# Calculated densities of states near the Fermi level across crystals of space group I-4m2

We computed densities of states near the Fermi level with PBE in SIESTA 5.4.2 for 13 crystals of space group I-4m2, and the table gives the results. Before these calculations, the crystal structures were relaxed with a different method, PBEsol. The mean atomic mass in the table is not a calculated result: it follows directly from the chemical formula.

```
crystal    mean atomic mass (u)  DOS within 0.2 eV of the Fermi level (states/eV per atom)
CoRuB2                       45                                                       0.51
NbMnC                        53                                                       0.63
Mo2BC                        54                                                       0.46
Li2FeCoO4                    24                                                       0.50
TaAlGa2                      87                                                       0.15
VMnC                         39                                                       0.83
CoNiPt2                     127                                                       1.14
TlFeNiS2                     77                                                       0.57
Ta2Mo2CN                     97                                                       0.45
WMoN                         98                                                       0.64
AlCoNiRh                     62                                                       1.00
Nb4CN2                       59                                                       0.47
FeCoB2                       34                                                       0.52
```

The density of states near the Fermi level runs from 0.15 states/eV per atom for TaAlGa2 up to 1.14 states/eV per atom for CoNiPt2. In this table, the mean atomic mass and the density of states near the Fermi level show no clear relation to each other. Averaged over the 3 crystals that contain nickel, the density of states near the Fermi level is 0.90 states/eV per atom, compared with 0.52 states/eV per atom for the rest.